**Density, band gap and maximum zone-centre phonon frequency without LO shift of crystals that contain bromine**

I run PBE+D3(BJ) calculations in VASP for 15 crystals that contain bromine, and the table shows the resulting density, band gap and maximum zone-centre phonon frequency without LO shift.

```
crystal    structure  density (g/cm³)  band gap (eV)  max. phonon at Γ, no LO shift (cm⁻¹)
CuAgBr2        P-4m2             5.85          0.735                                 156.4
CdBr2           R-3m             5.19          2.723                                 160.0
BiBr3           C2/m             5.23          2.688                                 164.8
CdHgBr4        P-4m2             5.29          1.703                                 188.9
SnPbBr6           R3             4.90          1.578                                 196.4
ZnCdI2Br2       Pmm2             4.79          1.942                                 210.8
CaBr2           Pnnm             3.47          4.545                                 212.8
SbSeBr          Pnma             5.51          1.197                                 213.2
ZnSnBr6           R3             4.69          1.851                                 216.3
LiSbBr4         R-3m             4.70          0.000                                 232.5
AuBr        I4_1/amd             8.21          1.753                                 237.0
LiAsBr4         C2/m             4.24          1.934                                 288.2
MgHgBr4        P-4m2             4.68          2.002                                 327.2
TiBr2F2         Cmmm             3.32          0.541                                 420.5
BeBrF           Ima2             2.77          5.242                                 924.9
```

The density is highest for AuBr, at 8.21 g/cm³, and lowest for BeBrF, at 2.77 g/cm³. As a rule, though not a strict one, a crystal with a higher maximum zone-centre phonon frequency without LO shift has a lower density. Compare AuBr with SnPbBr6. The maximum zone-centre phonon frequency without LO shift is 237.0 cm⁻¹ for AuBr and 196.4 cm⁻¹ for SnPbBr6. The density is 8.21 g/cm³ and 4.90 g/cm³. So AuBr has the higher maximum zone-centre phonon frequency without LO shift and yet the higher density. LiSbBr4 and AuBr have nearly the same maximum zone-centre phonon frequency without LO shift, 232.5 cm⁻¹ and 237.0 cm⁻¹, but their density differs clearly: 4.70 g/cm³ against 8.21 g/cm³.